Calculated elastic constant C12, elastic constant C44 and Young's modulus of crystals that contain cadmium

For 12 crystals that contain cadmium, the elastic constant C12, elastic constant C44 and Young's modulus were calculated with PBE in the unnamed plane-wave code and are given in the table.

\begin{tabular}{lrrrr}
\hline
crystal & structure & C12 (GPa) & C44 (GPa) & Young's modulus (GPa) \\
\hline
Cd6TeSe5 & P3m1 & 35.8 & 12.11 & 37.5 \\
CdSnP2 & I-42d & 44.2 & 39.10 & 74.3 \\
CdO & rock salt & 99.7 & 47.35 & 119.3 \\
Cd3Sb2P4 & P-43m & 40.0 & 8.47 & 30.0 \\
In2CdSe4 & I-4 & 18.0 & 19.62 & 35.0 \\
CdZnS2 & P3m1 & 44.3 & 19.55 & 60.2 \\
Li2CdSiSe4 & I-4 & 22.4 & 21.08 & 38.1 \\
Cd3TeS2 & I-4m2 & 26.6 & 20.67 & 41.6 \\
Cd2PbP2 & P-4m2 & 32.7 & 6.32 & 34.7 \\
ZnCdSeS & P3m1 & 38.9 & 17.86 & 53.8 \\
CdZnS2 & R3m & 41.3 & 20.15 & 61.1 \\
GdCdHgPt & F-43m & 75.5 & 19.44 & 44.0 \\
\hline
\end{tabular}

CdO has the highest elastic constant C12 in the set, 99.7 GPa, while In2CdSe4 has the lowest elastic constant C12, 18.0 GPa. As a tendency, the Young's modulus increases with the elastic constant C12.

The tendency does not hold for Cd3Sb2P4 and Li2CdSiSe4. Although Cd3Sb2P4 has a higher elastic constant C12, 40.0 GPa against 22.4 GPa, its Young's modulus of 30.0 GPa is lower than the 38.1 GPa of Li2CdSiSe4. The 4 crystals that contain selenium have a mean elastic constant C12 of 28.8 GPa. The others have a mean elastic constant C12 of 50.5 GPa.